Here we compare 10 crystals that contain zinc. For each one the table gives the minimum direct gap and density. The values come from HSE06 calculations in VASP.

| crystal | minimum direct gap (eV) | density (g/cm³) |
|---|---|---|
| MgZn2Te3 (P3m1) | 2.24 | 4.883 |
| Mg2Zn3Se4S (R3m) | 2.74 | 4.164 |
| Mg4ZnHgAs4 (P3m1) | 0.82 | 5.273 |
| ZnIn4As4S (R3m) | 0.58 | 5.279 |
| ZnTe (P6_422) | 1.29 | 6.149 |
| ZnCu2SiTe4 (I-42m) | 1.18 | 5.663 |
| ZnAg2SnS4 (I-42m) | 1.44 | 4.728 |
| ZnCu2GeSe4 (I-42m) | 0.91 | 5.460 |
| CsZnP (P-6m2) | 1.53 | 4.429 |
| ZnSnO3 (Amm2) | 2.18 | 4.583 |

- ZnIn4As4S shows the smallest minimum direct gap, 0.58 eV. Mg2Zn3Se4S shows the largest, 2.74 eV.
- Crystals with a larger minimum direct gap mostly have a lower density.
- An exception is ZnTe against Mg4ZnHgAs4. Its minimum direct gap is larger (1.29 eV against 0.82 eV), yet its density is higher (6.149 g/cm³ against 5.273 g/cm³).
- MgZn2Te3 and CsZnP also break the trend. MgZn2Te3 has the larger minimum direct gap, 2.24 eV against 1.53 eV. Yet its density is higher than that of CsZnP, 4.883 g/cm³ against 4.429 g/cm³.

We cannot tell from these calculations whether all the crystals can be made. Some of them are so far only on paper.